We calculated the Young's modulus, elastic constant C11 and effective hole mass of 9 crystals of two elements with LDA. The calculations used CP2K. The table gives the results.

| crystal | structure | Young's modulus (GPa) | C11 (GPa) | hole mass (mₑ) |
|---|---|---|---|---|
| CdTe | wurtzite | 40.00 | 65.64 | 0.156 |
| InS | P6_3/mmc | 46.31 | 83.34 | 0.211 |
| CaTe | rock salt | 71.98 | 104.42 | 0.285 |
| MoTe2 | P6_3/mmc | 78.94 | 137.18 | 1.201 |
| AlAs | wurtzite | 105.13 | 135.82 | 0.300 |
| MoS2 | P6_3/mmc | 118.63 | 251.99 | 0.663 |
| MgO | wurtzite | 124.79 | 199.42 | 0.920 |
| MgS | rock salt | 150.15 | 168.43 | 0.491 |
| SnC | P6_3mc | 257.15 | 301.09 | 0.340 |

Crystals with a larger effective hole mass tend to have a higher elastic constant C11. Compare MoTe2 with SnC. The effective hole mass of MoTe2 is larger, at 1.201 mₑ against 0.340 mₑ. But its elastic constant C11 is lower, at 137.18 GPa against 301.09 GPa. The largest effective hole mass in the table belongs to MoTe2 (1.201 mₑ). The smallest effective hole mass belongs to CdTe (0.156 mₑ).